## Maximum atomic spin moment and gap between filled and empty levels of point defects in crystals that contain hafnium

For 6 point defects in crystals that contain hafnium, maximum atomic spin moment and gap between filled and empty levels were calculated with PBEsol, using CP2K. The results are tabulated below. All structures were relaxed with PBE before these calculations.

| crystal | crystal structure | defect | max. spin moment of an atom (μB) | gap between filled and empty levels (eV) |
|---|---|---|---|---|
| HfO2 | P4_2/nmc | La-doped, +0.75% biaxial strain in the (001) plane, cell of 24 atoms | 0.128 | 0.00 |
| HfSiO4 | F-43m | Ga-doped, cell of 24 atoms | 0.131 | 0.00 |
| ZrHfO4 | C2/m | 16.7% Sb | 0.480 | 0.26 |
| ZrHf2TiO8 | Cmm2 | Li interstitial, cell of 25 atoms | 0.508 | 0.00 |
| HfSnO4 | I4_1/amd | V-doped, cell of 24 atoms | 1.095 | 0.21 |
| HfGeO4 | I4_1/a | V-doped, cell of 24 atoms | 1.143 | 0.49 |

Maximum atomic spin moment ranges from 0.128 μB for La-doped HfO2 to 1.143 μB for V-doped HfGeO4. As a rule, the gap between filled and empty levels is larger in crystals whose maximum atomic spin moment is larger. Compare the Li interstitial in ZrHf2TiO8 and ZrHfO4 with 16.7% Sb: maximum atomic spin moment is 0.508 μB and 0.480 μB, gap between filled and empty levels is 0.00 eV and 0.26 eV. So the Li interstitial in ZrHf2TiO8 has the larger maximum atomic spin moment but the smaller gap between filled and empty levels.